Listed below are 8 crystals of space group I-4m2 together with their Debye temperature and density, each obtained from a PET-OMAD-S calculation in UPET.

\begin{tabular}{lrr}
\hline
crystal & elastic Debye temperature (K) & density (g/cm³) \\
\hline
Hg3Te2S & 132.8 & 7.851 \\
LiIn2BiSe2 & 142.4 & 5.667 \\
ScSnSe2I & 152.3 & 4.603 \\
In3P2N & 303.7 & 5.364 \\
Ga2CuPSe2 & 306.5 & 5.170 \\
Y2VAsO8 & 484.6 & 4.537 \\
InB2P3 & 515.8 & 4.154 \\
Si5Ge3C2 & 523.8 & 3.948 \\
\hline
\end{tabular}

In terms of density, Hg3Te2S (7.851 g/cm³) and Si5Ge3C2 (3.948 g/cm³) mark the two ends of the range. There is a general tendency for the Debye temperature to be lower where the density is higher, although the pattern is not strict. One departure from the trend involves In3P2N and ScSnSe2I. The density is 5.364 g/cm³ for In3P2N and 4.603 g/cm³ for ScSnSe2I, whereas the Debye temperature is 303.7 K and 152.3 K respectively, so the Debye temperature of In3P2N is higher despite its higher density. A near match in density, 4.603 g/cm³ for ScSnSe2I and 4.537 g/cm³ for Y2VAsO8, does not carry over to the Debye temperature, which is 152.3 K and 484.6 K respectively.